### Computed density of states near the Fermi level, change in volume per atom and distance to the site's neighbours for a set of point defects in crystals that contain silver

The density of states near the Fermi level, change in volume per atom and distance to the site's neighbours in this table belong to 12 point defects in crystals that contain silver and result from calculations with HSE06 in the unnamed plane-wave code.

| crystal | crystal structure | defect | DOS within 0.4 eV of the Fermi level (states/eV per atom) | change in volume (%) | mean distance to neighbours (Å) |
|---|---|---|---|---|---|
| Ca2In8Ag | P4/mmm | Si-doped, cell of 44 atoms | 0.38 | -0.86 | 3.2781 |
| In2Ag | I4/mcm | 25% Cd | 0.34 | 2.33 | 3.0246 |
| BaAg2Ge2 | I4/mmm | 10% Ga | 0.32 | 0.22 | 2.6801 |
| TiAg | P4/nmm | Zr-doped, cell of 32 atoms | 0.32 | 1.29 | 2.9316 |
| AgPtBi2 | P-3m1 | Mg-doped, cell of 36 atoms | 0.30 | -1.02 | 2.8707 |
| Ag | fcc | Lu-doped, cell of 27 atoms | 0.28 | 1.84 | 2.9744 |
| Ag4SnBi | F-43m | Si-doped, cell of 24 atoms | 0.28 | -2.11 | 3.3534 |
| AgAu3 | I4/mmm | Li-doped, cell of 32 atoms | 0.24 | -0.62 | 2.8833 |
| BaMgAgGe2 | I-4m2 | Zn-doped, cell of 45 atoms | 0.24 | 0.27 | 2.7500 |
| Ag3Pt | Cu3Au type | Co-doped, cell of 32 atoms | 0.22 | -0.10 | 2.8681 |
| Ag2HgSnTe2Se2 | Fmm2 | Ga-doped, cell of 32 atoms | 0.19 | -1.82 | 2.5385 |
| AgBF5 | P4/n | 2.5% O | 0.16 | -0.68 | 1.9190 |

Of all entries, Si-doped Ca2In8Ag shows the highest density of states near the Fermi level (0.38 states/eV per atom) and AgBF5 with 2.5% O the lowest (0.16 states/eV per atom). As the density of states near the Fermi level rises, the distance to the site's neighbours tends to rise too. The tendency breaks for BaAg2Ge2 with 10% Ga and Li-doped AgAu3. With 0.32 states/eV per atom against 0.24 states/eV per atom, the density of states near the Fermi level of BaAg2Ge2 with 10% Ga is higher, yet its distance to the site's neighbours (2.6801 Å) is smaller than that of Li-doped AgAu3 (2.8833 Å).